The band gaps of 7 crystals of two elements were calculated with PBEsol0 in VASP, and the results are collected in the following table. All values refer to crystal structures that had been relaxed with PBE in an earlier step. The mean atomic mass listed in the table is obtained from the formula and does not depend on the calculations.

| crystal | structure | band gap (eV) | mean atomic mass (u) |
|---|---|---|---|
| AlP | zinc blende | 2.908 | 28.98 |
| Si7Sn | P-43m | 1.317 | 39.41 |
| Cu2O | Pn-3m | 2.711 | 47.70 |
| SnO2 | rutile | 3.032 | 50.24 |
| SnF2 | P4_12_12 | 4.910 | 52.24 |
| K2Te | antifluorite | 3.483 | 68.60 |
| SrTe2 | Pa-3 | 3.192 | 114.27 |

- No crystal in the table exceeds the band gap of SnF2 (4.910 eV), and none falls below that of Si7Sn (1.317 eV).
- A higher mean atomic mass is, for most entries, accompanied by a larger band gap.
- Compared with SnF2, SrTe2 combines a higher mean atomic mass (114.27 u versus 52.24 u) with a smaller band gap (3.192 eV versus 4.910 eV), contrary to the tendency stated above.